**Table of c-axis product of resistivity and mean free path and basal-plane Drude plasma energy for crystals of three elements**

The table below lists 7 crystals of three elements with their c-axis product of resistivity and mean free path and basal-plane Drude plasma energy, all calculated with SG4 in VASP 6.6.1.

| crystal | structure | c-axis product of resistivity and mean free path (×10⁻¹⁶ Ω m²) | basal-plane Drude plasma energy (eV) |
|---|---|---|---|
| NbRhIr2 | P4/mmm | 12.2 | 5.71 |
| TaRuGe | P-6m2 | 6.2 | 5.06 |
| ScHfN2 | R-3m | 10.0 | 6.76 |
| TaAl2Cu | P4/mmm | 13.6 | 4.92 |
| TaCuIr2 | P4/mmm | 29.1 | 3.66 |
| V2GeC | R3m | 13.9 | 4.72 |
| TaCo2Cu | P4/mmm | 38.7 | 2.90 |

- The extremes of the c-axis product of resistivity and mean free path are TaCo2Cu at 38.7 ×10⁻¹⁶ Ω m² and TaRuGe at 6.2 ×10⁻¹⁶ Ω m².
- There is a tendency for the c-axis product of resistivity and mean free path to be smaller where the basal-plane Drude plasma energy is higher.
- NbRhIr2 has a higher basal-plane Drude plasma energy than TaRuGe (5.71 eV vs. 5.06 eV), yet the c-axis product of resistivity and mean free path of NbRhIr2 is larger: 12.2 ×10⁻¹⁶ Ω m² vs. 6.2 ×10⁻¹⁶ Ω m².